The table below lists the electron affinity, minimum direct gap and ionisation energy of 6 films that contain tellurium, all calculated with BEEF-vdW in VASP. All structures used here had first been relaxed with HSE06.

```
crystal,crystal structure,film,electron affinity (eV),minimum direct gap (eV),ionisation energy (eV)
LaBiTeO2(100),I4mm,4.0 Å,3.09,1.557,4.649
SnPb4TeSe4(010),R3m,8.7 Å,3.79,0.993,4.734
Sr5TeSe4(001),I4/m,12.6 Å,2.48,2.317,4.795
Pb2TeSe(010),C2/m,17.8 Å,4.12,0.846,4.958
Zn4CdTe4Se(100),Imm2,4.3 Å,3.51,2.177,5.689
Mg2Cd3Te3Se2(010),Cm,8.9 Å,4.00,1.842,5.843
```

Across the table, the electron affinity was generally smaller for crystals whose minimum direct gap was larger. Against this tendency, Zn4CdTe4Se(100) had a larger minimum direct gap than LaBiTeO2(100) (2.177 eV against 1.557 eV) but an electron affinity that was larger (3.51 eV against 3.09 eV).